A table of elastic constant C12 and density for crystals of space group I4/mmm

Below are 9 crystals of space group I4/mmm with their elastic constant C12 and density, calculated with PBEsol using Quantum ESPRESSO 7.5. No calculation was needed for the mean atomic mass. It is fixed by each formula.

| crystal | mean atomic mass (u) | C12 (GPa) | density (g/cm³) |
|---|---|---|---|
| HfTi2C3 | 51.7 | 154.03 | 7.974 |
| Zr3TiH8 | 27.5 | 153.71 | 5.395 |
| WSi2 | 80.0 | 126.12 | 9.950 |
| ScCu2 | 57.3 | 107.61 | 6.582 |
| TaAl3 | 65.5 | 102.80 | 6.976 |
| LaNi2Si2 | 62.5 | 78.43 | 6.540 |
| K3BrCl2 | 44.7 | 17.00 | 2.317 |
| Li2As2C | 35.1 | 10.73 | 2.224 |
| Na2PtH4 | 35.0 | 10.52 | 4.545 |

- Crystals with a higher elastic constant C12 tend to have a higher density as well.
- Zr3TiH8 and TaAl3 go against this. Zr3TiH8 has the higher elastic constant C12 (153.71 GPa against 102.80 GPa), yet its density is lower (5.395 g/cm³ against 6.976 g/cm³).
- The range of elastic constant C12 runs from 10.52 GPa for Na2PtH4 up to 154.03 GPa for HfTi2C3.